## Electron affinity, band gap and ionisation energy for films that contain silicon

18 films that contain silicon are listed below with their electron affinity, band gap and ionisation energy. All values were calculated with PBE0@PBE in GPAW 26.7.0. Structures: relaxed with PBE before these calculations.

```
crystal	crystal structure	film	electron affinity (eV)	band gap (eV)	ionisation energy (eV)
SiGe(10-10)	wurtzite	10.3 Å, H-capped	3.0	2.1	5.10
Si3Ge(11-20)	P3m1	11.7 Å, H-capped	2.9	2.4	5.23
SiGe5(100)	Imm2	6.1 Å, H-capped	2.7	2.7	5.40
SiSnC2(11-20)	P6_3mc	6.7 Å	3.9	1.9	5.75
Si5Ge(11-20)	P3m1	3.9 Å, H-capped	2.3	3.5	5.86
Si2P2O(010)	Cmc2_1	9.5 Å	3.5	2.5	6.02
MgSiO3(0001)	R-3	9.1 Å	0.6	6.3	6.91
Si2GeN4(010)	P2_1/m	4.5 Å	4.6	2.5	7.16
SiSe2(110)	I-42d	12.1 Å	3.6	3.7	7.26
NbSi2BiO8(100)	I-4m2	10.3 Å	3.7	4.1	7.80
Si2CN4(100)	Aea2	11.1 Å	2.0	5.9	7.83
Y2Si2O7(110)	C2/m	10.8 Å	1.4	6.6	8.03
SiGeN2O(100)	P2_1	9.7 Å	3.1	5.0	8.11
SiO2(010)	Cc	8.8 Å	4.0	4.3	8.36
LaNbSi2O8(100)	I-4m2	10.4 Å	3.5	5.0	8.50
ZrSiO4(110)	I4_1/amd	9.4 Å	2.4	7.0	9.48
HfSiO4(110)	I4_1/amd	11.7 Å	2.5	7.0	9.57
SiGeO4(010)	Cmmm	6.2 Å	4.8	5.0	9.73
```

A higher ionisation energy mostly goes with a larger band gap in this table. Compare SiO2(010) and MgSiO3(0001): ionisation energy 8.36 eV against 6.91 eV, band gap 4.3 eV against 6.3 eV. Despite the higher ionisation energy, SiO2(010) has the smaller band gap.